Results for crystals of space group C2/m that contain oxygen: band gaps

We calculated the band gaps of 8 crystals of space group C2/m that contain oxygen with PBEsol as implemented in SIESTA, and the values are collected in the table. The geometries used here were taken from earlier relaxations with LDA. The mean atomic mass column was determined from the composition alone and did not depend on the calculations.

```
crystal   band gap (eV)  mean atomic mass (u)
TaNbV2O8           0.00                  42.0
Zn3CuO4            0.00                  40.5
Zn3CdO4            0.59                  46.6
Zn3SnO4            0.77                  47.4
MgZn3O4            1.82                  35.6
CaZn3O4            1.85                  37.5
LiNbO3             3.48                  29.6
Al2O3              4.70                  20.4
```

- The mean band gap was 1.01 eV among the 5 crystals that contain zinc and 2.73 eV among those that did not.
- In most cases, a higher mean atomic mass was accompanied by a smaller band gap.
- The trend was broken by Zn3SnO4 and Zn3CuO4: although the mean atomic mass was higher for Zn3SnO4 (47.4 u) than for Zn3CuO4 (40.5 u), the band gap of Zn3SnO4 was larger, at 0.77 eV against 0.00 eV.